Minimum direct gaps for a set of crystals of three elements

Listed are 8 crystals of three elements together with their minimum direct gaps. The numbers come from calculations with LDA, run in GPAW 26.7.0 with local orbitals. Structures were relaxed with r2SCAN+D3(BJ) first, and the properties were then calculated on those fixed structures with a different method. The mean atomic mass column is derived from the formula and is not a computed property.

```
crystal	structure	minimum direct gap (eV)	mean atomic mass (u)
MgSn3O4	Pmm2	1.910	55.6
Hf2TiS6	C2/m	0.466	66.4
Ga3InS4	P3m1	1.097	56.5
SrSnBr4	P4/nmm	2.684	87.7
Ga3In5Se8	P3m1	0.201	88.4
WTeS	P6_3mc	1.494	114.5
Mo4Se7S	P3m1	0.907	80.7
SrPbBr4	P4/nmm	2.623	102.4
```

If you sort the entries by minimum direct gap, the mean atomic mass does not follow any clear pattern.